The table below gives the band gap and density for 11 crystals of space group P-4m2. All numbers come from r2SCAN calculations run in the unnamed code.

\begin{tabular}{lrr}
\hline
crystal & band gap (eV) & density (g/cm³) \\
\hline
Al2O3 & 0.8 & 3.34 \\
Zn3CdS4 & 2.2 & 4.34 \\
Cs2Pb2Br3Cl3 & 2.2 & 4.34 \\
Cu2BrCl & 0.9 & 4.82 \\
Al2GaBiSb4 & 0.2 & 5.24 \\
MgZn2HgTe4 & 1.2 & 5.71 \\
Mn2Al2CoNiSi2 & 0.0 & 6.39 \\
GeSnC2 & 1.6 & 6.42 \\
GePb4C3 & 0.0 & 8.93 \\
LaGdPt2Bi2 & 0.0 & 11.44 \\
TaAl2W5 & 0.0 & 15.32 \\
\hline
\end{tabular}

- Most crystals with a larger band gap show a lower density. This does not have to hold for every pair.
- The trend does not hold for GeSnC2 and Al2O3. GeSnC2 has a band gap of 1.6 eV, while Al2O3 has 0.8 eV. However, GeSnC2 has a density of 6.42 g/cm³, which is higher than the 3.34 g/cm³ of Al2O3.
- The density ranges from 3.34 g/cm³ for Al2O3 to 15.32 g/cm³ for TaAl2W5.